### Surface energy and mean nearest-neighbour distance for films with (001) faces, as calculated

We list below the surface energy and mean nearest-neighbour distance of 15 films with (001) faces. None of these numbers is measured: all come from PET-OMAD-S calculations run in UPET.

```
crystal,crystal structure,film,surface energy (J/m²),mean nearest-neighbour distance (Å)
VNi2(001),Immm,15.0 Å,2.755,2.47
SnO2(001),rutile,4.8 Å,2.131,1.97
Pt(001),fcc,13.7 Å,2.063,2.74
HfO2(001),Pbca,10.2 Å,1.713,2.02
SiGeO4(001),P2_1,21.1 Å,1.550,1.65
ZrN(001),rock salt,11.4 Å,1.452,2.23
AlAu2(001),I4/mmm,17.4 Å,1.438,2.71
TiN(001),rock salt,12.7 Å,1.347,2.06
BeAu(001),P2_13,7.0 Å,1.280,2.36
FeSb2(001),Pnnm,6.2 Å,1.150,2.43
Hf5Te4(001),I4/m,5.7 Å,1.140,2.85
MgAg2(001),Cmcm,9.5 Å,0.911,2.83
PbSe(001),rock salt,12.4 Å,0.205,2.86
InTe(001),rock salt,6.3 Å,0.150,2.96
KCl(001),rock salt,15.6 Å,0.128,3.10
```

The surface energy is highest for VNi2(001), at 2.755 J/m², and lowest for KCl(001), at 0.128 J/m². Crystals with a higher surface energy mostly have a smaller mean nearest-neighbour distance. Pt(001) and TiN(001) go against the tendency. Although the surface energy of Pt(001) is higher (2.063 J/m² versus 1.347 J/m²), its mean nearest-neighbour distance is larger than that of TiN(001) (2.74 Å versus 2.06 Å).